For 18 films with (100) faces we compute the surface energy and mean nearest-neighbour distance with r2SCAN in the unnamed plane-wave code. The table gives the values.

```
crystal,crystal structure,film,surface energy (J/m²),mean nearest-neighbour distance (Å)
TeO2(100),P4_12_12,9.7 Å,0.5,1.86
CaVO3(100),Pnma,8.0 Å,1.0,1.93
Cu2SiS3(100),Cmc2_1,16.2 Å,0.3,2.16
NiRhAs(100),P4/nmm,12.4 Å,1.7,2.35
BaLi2GeS4(100),I-42m,6.7 Å,0.5,2.38
Ni4Mo(100),I4/m,11.3 Å,3.0,2.45
CaZnBiF(100),P4/nmm,6.3 Å,0.5,2.46
V2In(100),I4/mmm,6.3 Å,2.2,2.50
KAgSb2S4(100),C2,17.1 Å,0.1,2.53
LaRhSi3(100),I4mm,6.4 Å,1.2,2.53
In2AgAsSe2(100),I-4m2,4.3 Å,0.4,2.55
MgZn2Te3(100),Imm2,4.4 Å,0.3,2.60
KAuS(100),Cmcm,12.5 Å,0.2,2.61
LaCuAuGe2(100),I-4m2,6.4 Å,1.3,2.65
Sr2Ca2Bi2O(100),Imm2,12.0 Å,0.8,2.73
Ba2Sr2P2O(100),I4/mmm,4.8 Å,0.6,2.78
SrCl2(100),Pnnm,13.2 Å,0.3,2.86
In2Ag(100),I4/mcm,13.6 Å,0.7,2.90
```

The mean nearest-neighbour distance does not follow the surface energy in any clear way across these crystals.